This table covers 18 crystals that contain tin. Its columns give the formation energy and mean nearest-neighbour distance. The numbers come from PBEsol calculations run in VASP 6.6.1. One column is different from the others. The mean atomic mass comes from the formula, not from the calculations.

```
crystal              formation energy (eV/atom)  mean atomic mass (u)  mean nearest-neighbour distance (Å)
SnSiO4 (P4_122)                          -2.015                  35.1                               1.7095
Nb2MoSnO8 (Immm)                         -2.222                  44.0                               2.0212
Si3Sn (P2_1/m)                            0.148                  50.7                               2.4156
Ge3Sn3P2N6 (P-6)                          0.190                  51.4                               1.9719
KLuSn2O6 (P4/mmm)                        -2.099                  54.7                               2.1605
Ge3SnSe4 (Pm-3m)                         -0.256                  81.6                               2.8386
MgCdSn2As4 (I-4)                         -0.178                  84.2                               2.6172
HfSiSnC (Pmm2)                            0.375                  84.3                               2.1630
CdSnSeS (R-3m)                           -0.460                  85.5                               2.8094
SnSe2 (I-42d)                            -0.264                  92.2                               2.5527
Ba3Sr3Sn2S2 (P-4m2)                      -1.045                  97.6                               3.0855
NiAg4PdSn2 (Pm)                          -0.096                 104.3                               2.7829
GeSn4 (R-3m)                              0.033                 109.5                               2.7207
Sn7PbTe4Se2S2 (P1)                       -0.370                 110.7                               2.9502
In2AgSn2 (Fmm2)                           0.047                 115.0                               3.0014
LaInRh2Sn (I4mm)                         -0.575                 115.7                               2.7494
Pd6SnPb (Fm-3m)                          -0.416                 120.6                               2.8331
In2SnTe4 (I-4m2)                         -0.175                 122.7                               2.9466
```

Does the formation energy depend on the mean atomic mass here? The table gives no clear sign of it. Now split the table into two groups. 3 crystals contain oxygen. Their mean formation energy is -2.112 eV/atom. The remaining crystals have a mean formation energy of -0.203 eV/atom.